Here are calculated band gaps for 15 crystals of space group P3m1 that contain oxygen. The calculations were done with revPBE in GPAW. I used structures that had already been relaxed with PBE. Mean atomic masses are not from the calculations but from the formulas.

```
crystal,band gap (eV),mean atomic mass (u)
LaLuO3,4.18,72.4
LaLu2ScO6,3.55,63.0
Zn2CdO3,0.15,48.5
CdCu2O3,0.00,47.9
CsLiSO,1.05,47.0
CdCo2O3,0.00,46.4
CdCu3O4,0.00,45.9
LaY2ScO6,3.57,45.8
CdCo3O4,0.00,44.2
FeNiO2,0.00,36.6
RbLiSO,1.05,35.1
Mg2CdO3,1.12,34.8
MgNiO2,0.77,28.7
KLiSO,0.84,23.5
NaLiSO,0.44,19.5
```

CdCo2O3 and LaY2ScO6 are close in mean atomic mass, at 46.4 u and 45.8 u, yet their band gaps are 0.00 eV and 3.57 eV. Knowing the mean atomic mass of a crystal here tells you little about its band gap. Mean band gap: 3.77 eV for the 3 crystals that contain lanthanum, 0.45 eV for all others.